This table holds calculated defect formation energy, gap between filled and empty levels and maximum shift of a host atom for 8 point defects in crystals that contain sulfur. The calculations used LDA as implemented in GPAW.

| crystal | crystal structure | defect | defect formation energy (eV) | gap between filled and empty levels (eV) | max. shift of a host atom (Å) |
|---|---|---|---|---|---|
| BeGaAgS3 | P-1 | Be-on-Ag antisite, cell of 36 atoms | -0.550 | 0.00 | 1.3 |
| Cd6Te2SeS3 | P3m1 | Se-on-Te antisite (site 1 of 2), cell of 36 atoms | -0.539 | 0.00 | 0.1 |
| Li2S | antifluorite | Li vacancy, cell of 47 atoms | 1.311 | 0.00 | 0.2 |
| Cd2Sn2Se3S | R3m | Cd interstitial, cell of 33 atoms | 2.168 | 0.00 | 0.9 |
| Pt3Se5S | – | Pt-on-Se antisite (site 3 of 5), sheet, cell of 27 atoms | 2.291 | 1.27 | 0.0 |
| HfSeS | – | Se vacancy, sheet, cell of 35 atoms | 2.842 | 0.00 | 0.4 |
| ZnS | P6_3mc | Zn interstitial, cell of 37 atoms | 4.944 | 0.80 | 0.1 |
| WS2 | – | W vacancy, sheet, cell of 35 atoms | 7.255 | 0.17 | 0.1 |

A larger gap between filled and empty levels mostly goes with a smaller maximum shift of a host atom in this table.